Below are 9 crystals of space group Pmm2. The columns give their density and Fermi velocity. These values come from r2SCAN calculations in GPAW.

| crystal | density (g/cm³) | mean Fermi velocity (×10⁵ m/s) |
|---|---|---|
| PtRu3 | 14.780 | 3.99 |
| CrWN2 | 11.939 | 3.35 |
| TaNbCN | 11.186 | 3.75 |
| NiIrSi2 | 10.165 | 5.57 |
| TiWSi2 | 8.193 | 6.41 |
| TiAlCoCu | 6.313 | 3.33 |
| ZrMoSi2 | 6.130 | 5.47 |
| TiMoSi2 | 5.710 | 5.60 |
| Ti2CN | 4.930 | 2.54 |

No clear link between the density and the Fermi velocity appears in this table.